The table lists band gaps for 18 crystals that contain tellurium, calculated with HLE17 in VASP. Relaxation of the structures was done earlier, with r2SCAN. Mean atomic mass is taken from the formula alone.

```
crystal,band gap (eV),mean atomic mass (u)
ZnBe3Te4 (P-43m),2.7,75
Au2GeTe3 (Imm2),0.0,142
Mg2ZnCd2Te5 (R3m),1.7,98
BeTe (zinc blende),3.2,68
PdPt3Te8 (R-3),0.0,143
LaLuCu2Te2O2 (P4mm),0.8,91
Au3BiTe4 (C2/m),0.0,164
Ga4GeSb2Te (Cm),0.0,90
ZnBeTe2 (P-4m2),2.6,82
Ag3BiTe4 (C2/m),0.0,130
ZnTe (zinc blende),1.9,96
ZnCdTe2 (P3m1),1.4,108
PdPt3Te5Se3 (R3),0.0,131
Cu2GeTe3 (Imm2),0.0,97
Mg2Cd2HgTe5 (R3m),1.1,111
Sr2CaTe3 (P-3m1),2.5,100
Ca2MgTe3 (P-3m1),2.3,81
Zn3BeTe4 (P-43m),2.4,89
```

Mean band gap: 2.7 eV for the 4 crystals that contain beryllium, 0.8 eV for the others. Crystals with a larger band gap mostly have a lower mean atomic mass, with some exceptions. Compare ZnCdTe2 and Ga4GeSb2Te. ZnCdTe2 has a larger band gap (1.4 eV vs 0.0 eV), but its mean atomic mass is higher: 108 u vs 90 u.